## Surface energy and mean nearest-neighbour distance across films with (110) faces

Here are the surface energy and mean nearest-neighbour distance of 7 films with (110) faces, as obtained from SevenNet-l3i5 calculations with SevenNet 0.13.0.

| crystal | crystal structure | film | surface energy (J/m²) | mean nearest-neighbour distance (Å) |
|---|---|---|---|---|
| Fe(110) | bcc | 17.7 Å | 1.515 | 2.444 |
| FeNi2Pt(110) | Pmmm | 6.3 Å | 1.994 | 2.477 |
| ZrRu(110) | CsCl type | 9.1 Å | 1.760 | 2.784 |
| Ta2RuRe(110) | Heusler | 4.5 Å | 1.979 | 2.548 |
| Al4GaCo5(110) | P4/mmm | 4.0 Å | 1.771 | 2.436 |
| Fe3Pd(110) | Fm-3m | 4.1 Å | 1.413 | 2.329 |
| Fe3C2(110) | I4/mmm | 6.0 Å | 0.931 | 1.925 |

There is a tendency for the mean nearest-neighbour distance to be larger where the surface energy is higher. The trend breaks for FeNi2Pt(110) and ZrRu(110). Although FeNi2Pt(110) has the higher surface energy of the two (1.994 J/m² and 1.760 J/m²), its mean nearest-neighbour distance is smaller, at 2.477 Å against 2.784 Å. The mean nearest-neighbour distance ranges from 1.925 Å for Fe3C2(110) up to 2.784 Å for ZrRu(110).